# Maximum atomic spin moment and density of states near the Fermi level of crystals of space group P-6m2 from calculation

The table below collects the calculated maximum atomic spin moment and density of states near the Fermi level of 7 crystals of space group P-6m2, obtained with TPSS in VASP. All structures had first been relaxed with PBE.

```
crystal    max. spin moment of an atom (μB)  DOS within 0.2 eV of the Fermi level (states/eV per atom)
Cr3Fe3Ge2                             1.967                                                       0.77
ScV2IN2                               0.620                                                       0.74
Cr3In2Fe3                             2.088                                                       0.71
Cr3Fe3Sn2                             2.255                                                       0.65
Co6WMo                                0.408                                                       0.65
Cr3Fe3Pb2                             2.390                                                       0.52
La2FeBiO6                             3.613                                                       0.28
```

As a rule, the maximum atomic spin moment tends to be smaller where the density of states near the Fermi level is higher. For Cr3Fe3Ge2, the density of states near the Fermi level of 0.77 states/eV per atom exceeds the 0.65 states/eV per atom of Co6WMo, yet its maximum atomic spin moment is larger, 1.967 μB against 0.408 μB, contrary to the trend.